**Calculated density and mean nearest-neighbour distance of crystals of space group Im-3**

The 10 crystals of space group Im-3 in the table below are compared by their density and mean nearest-neighbour distance, which were computed with MACE 0.3.16 at the MACE-MPA-0 level. The mean atomic mass is included for comparison, and it is obtained from the chemical formula rather than from the calculations.

```
crystal      density (g/cm³)  mean atomic mass (u)  mean nearest-neighbour distance (Å)
MgV4Mn3O12               4.6                  29.2                               1.9955
CaV4Mn3O12               4.7                  30.0                               2.0081
LaRu4P12                 5.7                  53.8                               2.3652
CeRu4P12                 5.8                  53.9                               2.3729
SrCu7O12                 5.9                  36.2                               1.9365
CaCu3Sn4O12              6.4                  44.9                               2.0519
PrOs4P12                 7.9                  74.9                               2.3733
Hf4Zn3SnO12              8.3                  61.0                               2.1141
Hf4Cd3SnO12              8.6                  68.1                               2.1601
Hf4Hg3SnO12             10.1                  81.3                               2.1722
```

The mean nearest-neighbour distance and the mean atomic mass appear to be linked, since a larger mean nearest-neighbour distance generally comes with a higher mean atomic mass in this set. An example that breaks the trend is LaRu4P12, whose mean nearest-neighbour distance of 2.3652 Å is larger than the 2.1141 Å of Hf4Zn3SnO12, but whose mean atomic mass of 53.8 u is lower than the 61.0 u of Hf4Zn3SnO12. CeRu4P12 and PrOs4P12 have nearly the same mean nearest-neighbour distance (2.3729 Å and 2.3733 Å), but their mean atomic mass differs clearly, being 53.9 u for CeRu4P12 and 74.9 u for PrOs4P12.